The following table gives the volume per atom and band gap on the k-point mesh of 11 crystals that contain oxygen, as calculated in VASP 6.6.1 with PBE+U. A gap below 0.1 eV counts as zero.

| crystal | structure | volume per atom (Å³) | gap on the k-point mesh (eV) |
|---|---|---|---|
| MnCo6O8 | R-3m | 10.3 | 1.8 |
| Zn2Cr3CoO8 | C2/m | 10.6 | 2.0 |
| Na2TiCr2O7 | Fmmm | 11.4 | 0.3 |
| SrCr2O5 | C2/m | 12.2 | 0.2 |
| Ba2FeIrO6 | P-3m1 | 13.8 | 0.0 |
| BaYMnO4 | Pnma | 13.8 | 1.8 |
| Sr3V2TlO8 | Aem2 | 14.0 | 0.0 |
| Eu5ZrSn4O15 | R-3m | 14.0 | 0.3 |
| SrLa2FeO5 | I4/mcm | 15.4 | 2.0 |
| VTl2O3 | Pnma | 20.9 | 1.1 |
| Rb4VO4 | P-1 | 22.2 | 0.7 |

The largest volume per atom in the table belongs to Rb4VO4 (22.2 Å³), and the smallest belongs to MnCo6O8 (10.3 Å³). The band gap on the k-point mesh does not follow the volume per atom in any clear way across this set. BaYMnO4 and Sr3V2TlO8 have nearly the same volume per atom (13.8 Å³ and 14.0 Å³), yet their values of band gap on the k-point mesh differ clearly: 1.8 eV and 0.0 eV. The calculations do not establish that every crystal here can be made, and a few exist only on paper.